### Band gap, mean nearest-neighbour distance, surface energy and ionisation energy in films that contain lead

This table reports calculated band gap, mean nearest-neighbour distance, surface energy and ionisation energy for 13 films that contain lead. The calculations used r2SCAN in VASP 6.6.1.

```
crystal,crystal structure,film,band gap (eV),mean nearest-neighbour distance (Å),surface energy (J/m²),ionisation energy (eV)
Pb4TeSeS2(100),C2/m,14.1 Å,1.448,2.823,0.4,5.5
PbSnS2(010),Amm2,4.1 Å,1.715,2.618,0.2,5.3
SnPb4Te3S2(11-20),R-3m,8.8 Å,1.264,2.870,0.2,4.8
CdPbTeSe(11-20),R3m,4.3 Å,2.006,2.700,0.2,5.3
SnPb4S5(010),Immm,11.6 Å,1.480,2.675,0.1,4.4
Pb2SeS(100),P4/nmm,6.4 Å,0.861,2.699,0.5,4.7
CdPb4Te4S(11-20),R3m,6.6 Å,0.485,2.854,0.4,4.7
PbClF(11-20),P6_3/mmc,4.3 Å,4.522,2.448,0.3,7.2
PbTe(010),NiAs type,11.6 Å,0.664,3.175,0.3,4.8
Pb6Te5Se(10-10),P-3m1,7.8 Å,0.832,3.009,0.4,4.9
MgPbS2(010),Pmmn,11.4 Å,1.887,2.613,0.1,4.7
PbF2(001),P4_12_12,6.0 Å,4.586,2.331,0.4,6.3
SnPbTe2(110),P4/mmm,9.6 Å,0.462,3.115,0.2,4.2
```

Among the entries, the highest ionisation energy belongs to PbClF(11-20), at 7.2 eV, and the lowest to SnPbTe2(110), at 4.2 eV. Crystals with a larger band gap tend to have a higher ionisation energy. SnPb4S5(010) and PbTe(010) depart from this tendency. SnPb4S5(010) has the larger band gap (1.480 eV against 0.664 eV), yet its ionisation energy (4.4 eV) is lower than that of PbTe(010) (4.8 eV).